What we had here were 11 films with (100) faces that contain oxygen, and for each of them we calculated the electron affinity, ionisation energy and minimum direct gap with PBE+D3, using CP2K. We did not relax the structures in these runs. That had been done beforehand with PBE.

| crystal | crystal structure | film | electron affinity (eV) | ionisation energy (eV) | minimum direct gap (eV) |
|---|---|---|---|---|---|
| Mg3Zn2O5(100) | C2/m | 17.5 Å | 4.0 | 4.253 | 0.286 |
| CuBiSeO(100) | P4/nmm | 7.9 Å | 3.9 | 4.344 | 0.510 |
| Mg5CdO6(100) | C2/m | 13.9 Å | 3.5 | 4.537 | 1.024 |
| MgSnO2(100) | P4/nmm | 6.2 Å | 3.7 | 5.517 | 1.851 |
| Na2BiSbO4(100) | C2 | 8.8 Å | 3.7 | 5.534 | 1.788 |
| MgZnO2(100) | Pmn2_1 | 5.0 Å | 3.6 | 5.761 | 2.205 |
| InHO2(100) | Pmn2_1 | 6.7 Å | 5.1 | 6.680 | 1.640 |
| SnO2(100) | I4/m | 10.8 Å | 6.9 | 7.555 | 0.955 |
| GeO2(100) | Pbcn | 4.4 Å | 5.9 | 7.990 | 2.048 |
| SnSiO4(100) | P-42_1m | 4.5 Å | 5.5 | 8.057 | 2.601 |
| SnCO4(100) | I-4 | 9.7 Å | 6.4 | 8.439 | 2.146 |

Of all the crystals, SnSiO4(100) had the largest minimum direct gap, 2.601 eV, and Mg3Zn2O5(100) had the smallest minimum direct gap, 0.286 eV. Crystals whose ionisation energy was higher usually had a minimum direct gap that was larger as well, with some exceptions. An exception we marked was SnO2(100). Its ionisation energy of 7.555 eV was higher than the 5.517 eV of MgSnO2(100), but its minimum direct gap of 0.955 eV came out smaller than the 1.851 eV of MgSnO2(100).